# Computed values for crystals of space group P-3m1 that contain phosphorus: lattice parameters a

The table summarizes SevenNet-l3i5 results from SevenNet 0.13.0 for the lattice parameters a of 13 crystals of space group P-3m1 that contain phosphorus. The mean atomic mass in the table requires no calculation, since it follows from the formula.

```
crystal,a (Å),mean atomic mass (u)
SrCa2P2,4.722,46
SrCd2P2,4.395,75
CaCd2P2,4.327,65
Mg3P2,4.148,27
Au3Bi2PS6,3.876,103
Li3Bi2PS6,3.855,55
SrMn2P2,3.852,52
HfCu2P2,3.804,74
CaMn2P2,3.788,42
EuMn2P2,3.783,65
Cu3Bi2PS6,3.695,69
FeMoP2,3.376,53
ReMoP2,3.277,86
```

- No obvious connection between the lattice parameter a and the mean atomic mass emerges from these values.
- Compare HfCu2P2 (lattice parameter a 3.804 Å, mean atomic mass 74 u) with CaMn2P2 (lattice parameter a 3.788 Å, mean atomic mass 42 u): nearly equal in lattice parameter a, yet clearly apart in mean atomic mass.
- The 3 crystals that contain strontium have a mean lattice parameter a of 4.323 Å, compared with 3.793 Å for the rest.
- At one end of the range sits SrCa2P2, with a lattice parameter a of 4.722 Å. At the other end is ReMoP2, with 3.277 Å.